## Maximum atomic spin moment, degree of spin polarisation near the Fermi level and density of states near the Fermi level of crystals of space group P4/mmm: calculated values

The table below gives the maximum atomic spin moment, degree of spin polarisation near the Fermi level and density of states near the Fermi level of 11 crystals of space group P4/mmm, calculated with PBE in SIESTA. The crystal structures had been relaxed beforehand with PBEsol. I should add that the mean atomic mass comes from the formula, not from the calculations.

| crystal | max. spin moment of an atom (μB) | degree of spin polarisation (%) | mean atomic mass (u) | DOS within 0.2 eV of the Fermi level (states/eV per atom) |
|---|---|---|---|---|
| TiNbPb2O6 | 0.1 | 2.6 | 65.1 | 0.23 |
| TaNb2VN4 | 1.0 | 10.9 | 59.2 | 0.52 |
| TiRuBi2O6 | 0.2 | 11.6 | 66.3 | 0.46 |
| Mn6In2CN | 1.5 | 21.2 | 58.5 | 0.81 |
| La2ZrCoO6 | 0.9 | 36.4 | 52.4 | 0.11 |
| La2FeSiO6 | 2.5 | 45.7 | 45.8 | 0.21 |
| La2NiSiO6 | 0.5 | 49.8 | 46.1 | 0.16 |
| CoHgPb2O4 | 1.4 | 51.4 | 92.2 | 0.51 |
| Sr2CoCuO6 | 1.9 | 61.3 | 39.4 | 0.62 |
| Mn5Co4Ni | 3.1 | 67.1 | 56.9 | 0.80 |
| Fe5Co2Ni2Pd | 2.9 | 73.9 | 62.1 | 1.08 |

The maximum atomic spin moment ranges from 0.1 μB for TiNbPb2O6 to 3.1 μB for Mn5Co4Ni. There is a general tendency for the maximum atomic spin moment to be larger where the degree of spin polarisation near the Fermi level is higher. An exception can be seen in La2NiSiO6, whose degree of spin polarisation near the Fermi level (49.8 %) is higher than that of Mn6In2CN (21.2 %), while its maximum atomic spin moment (0.5 μB) is smaller than that of Mn6In2CN (1.5 μB). A further exception concerns CoHgPb2O4 and La2FeSiO6: CoHgPb2O4 has the higher degree of spin polarisation near the Fermi level of the two (51.4 % against 45.7 %), yet its maximum atomic spin moment is smaller than that of La2FeSiO6 (1.4 μB against 2.5 μB). Averaged over the 5 crystals that contain cobalt, the maximum atomic spin moment is 2.0 μB. For the remaining crystals it is 1.0 μB.